**Results for oxygen-doped crystals: change in volume per atom, distance to the site's neighbours and substitution energy**

This table collects calculated change in volume per atom, distance to the site's neighbours and substitution energy for 12 oxygen-doped crystals. The calculations used MACE-MPA-0 and were carried out in MACE 0.3.16.

```
crystal	crystal structure	defect	change in volume (%)	mean distance to neighbours (Å)	substitution energy (eV)
Al2InAsP2	P3m1	O-doped, cell of 24 atoms	-3.6	2.259	-1.929
Cu2ZnSnS4	I-4	O-doped, cell of 32 atoms	-2.4	2.176	-0.817
CeP	rock salt	O-doped, cell of 32 atoms	-2.4	2.759	-2.296
Li4Br3Cl	Pm-3m	O-doped, cell of 32 atoms	-2.0	2.121	1.025
YSc3AlN5	R3m	O-doped, cell of 30 atoms	-0.6	2.350	-3.485
HfC	rock salt	O-doped, cell of 32 atoms	-0.4	2.388	-3.972
YScN2	P4/mmm	O-doped, cell of 32 atoms	-0.3	2.418	-3.439
Ga2PN	P-4m2	O-doped, cell of 32 atoms	-0.1	2.164	-2.650
Zr2Hf2N3	R3m	O-doped, cell of 28 atoms	0.1	2.318	-1.398
Sc2InN3	Immm	O-doped, +2.4% biaxial strain in the (001) plane, cell of 30 atoms	0.3	2.364	-3.038
Hf2TiN3	P2/m	O-doped, cell of 24 atoms	0.5	2.321	-1.632
Al3PN2	P3m1	O-doped, cell of 24 atoms	1.3	2.056	-1.487
```

In general, a larger distance to the site's neighbours goes with a lower substitution energy in this table. One exception is O-doped CeP compared with O-doped YSc3AlN5. Its distance to the site's neighbours of 2.759 Å exceeds the 2.350 Å of O-doped YSc3AlN5, while its substitution energy of -2.296 eV is higher than the -3.485 eV of O-doped YSc3AlN5. O-doped Zr2Hf2N3 and O-doped Ga2PN also run against the tendency. The distance to the site's neighbours of O-doped Zr2Hf2N3 is larger, at 2.318 Å compared with 2.164 Å, but its substitution energy, -1.398 eV, is higher than that of O-doped Ga2PN (-2.650 eV). The 3 crystals that contain scandium have a mean substitution energy of -3.321 eV, against -1.684 eV for the others.

The energies refer to neutral defects and to exchange of atoms with the pure elements.